A table of Fermi velocity, density of states near the Fermi level and degree of spin polarisation near the Fermi level for crystals that contain copper

The table below lists the Fermi velocity, density of states near the Fermi level and degree of spin polarisation near the Fermi level of 7 crystals that contain copper, all calculated with PBEsol in VASP.

| crystal | structure | mean Fermi velocity (×10⁵ m/s) | DOS within 0.2 eV of the Fermi level (states/eV per atom) | degree of spin polarisation (%) |
|---|---|---|---|---|
| MnAlCdCu | P4mm | 4.71 | 0.4 | 7.0 |
| FeCuTeSe | R3m | 3.51 | 0.7 | 27.2 |
| TaCo2Cu | P3m1 | 2.77 | 1.0 | 47.6 |
| Co2NiCu | Pmm2 | 2.57 | 1.1 | 70.2 |
| CoCuRePb | F-43m | 2.47 | 0.9 | 15.1 |
| Co2Cu | P4/mmm | 2.58 | 1.4 | 80.9 |
| In2CoCu | P-6m2 | 3.40 | 0.7 | 25.5 |

The density of states near the Fermi level ranges from 0.4 states/eV per atom for MnAlCdCu up to 1.4 states/eV per atom for Co2Cu. The degree of spin polarisation near the Fermi level and the density of states near the Fermi level tend to rise together in this table, although not without exception. Compared with CoCuRePb, FeCuTeSe has the higher degree of spin polarisation near the Fermi level (27.2 % against 15.1 %), yet its density of states near the Fermi level of 0.7 states/eV per atom is lower than the 0.9 states/eV per atom of CoCuRePb.

Calculations of this kind do not tell us whether all of these crystals can actually be made, and some exist only on paper.